Here are 7 point defects in crystals that contain palladium, each with its defect formation energy and outward shift of the neighbours. The numbers come from calculations with PBE, run in CP2K.

```
crystal    crystal structure                                             defect  defect formation energy (eV)  mean outward shift of neighbours (Å)
Pd6Si2Ge                  P3         Si vacancy (site 2 of 2), cell of 26 atoms                         2.590                                -0.056
BaPd2            cubic Laves                       Ba vacancy, cell of 23 atoms                        -0.265                                -0.065
Cs2HgPdI6             I4/mmm                Hg-on-Pd antisite, cell of 40 atoms                         0.107                                 0.229
InPd5As               P4/mmm                       In vacancy, cell of 27 atoms                         3.252                                -0.028
SrPd2            cubic Laves                       Pd vacancy, cell of 23 atoms                         1.692                                 0.018
PdAs2                   Pa-3                       Pd vacancy, cell of 23 atoms                         2.388                                -0.122
Pd2PbAs2              P4/nmm  Pb-on-Pd antisite (5-fold site), cell of 30 atoms                         1.443                                 0.291
```

Of all the crystals here, the In vacancy in InPd5As has the highest defect formation energy, at 3.252 eV. The Ba vacancy in BaPd2 has the lowest, at -0.265 eV. For this set of crystals, the defect formation energy does not track the outward shift of the neighbours. The mean defect formation energy comes to 2.361 eV for the 3 crystals that contain arsenic. It comes to 1.031 eV for all the others.

The defects carry no charge. Their energies refer to atoms exchanged with the pure elements.